# Calculated work function and density of states near the Fermi level of sheets that contain tellurium

Ran 18 sheets that contain tellurium in GPAW 26.7.0 with LDA. The table lists the resulting work function and density of states near the Fermi level. Crystal structures: relaxed with PBE+D3(BJ) first. The values here were calculated on those.

| crystal | form | work function (eV) | DOS within 0.2 eV of the Fermi level (states/eV per atom) |
|---|---|---|---|
| GaTlTeSe | 2 layers | 4.9 | 0.12 |
| AlInTe3 | 2 layers | 5.3 | 0.18 |
| WTe2 | 3 layers | 4.6 | 0.21 |
| LaYTe6 | 2 layers | 5.1 | 0.24 |
| WMoTe4 | 2 layers | 4.7 | 0.24 |
| HfTe2 | 3 layers | 5.0 | 0.29 |
| PtTe2 | parallel, Te over a deeper Te | 4.5 | 0.30 |
| MoTe2 | 2 layers | 4.7 | 0.32 |
| ZrTe2 | parallel, Te over Zr | 5.2 | 0.33 |
| WMoTe2S2 | 2 layers | 5.1 | 0.35 |
| In2Te3 | single layer | 5.5 | 0.42 |
| ZrMoTe2Se2 | single layer | 5.0 | 0.45 |
| TiTe2 | 2 layers | 5.0 | 0.46 |
| PtTe | 2 layers | 4.8 | 0.47 |
| SiTe2 | 3 layers | 5.0 | 0.49 |
| TiTaTe2S2 | 2 layers | 4.9 | 0.59 |
| IrTe2 | 3 layers | 5.1 | 0.68 |
| FeTe | 2 layers | 4.4 | 0.79 |

Work function shows no clear dependence on density of states near the Fermi level in these rows. In2Te3 has the largest work function in the table, 5.5 eV. FeTe has the smallest, 4.4 eV.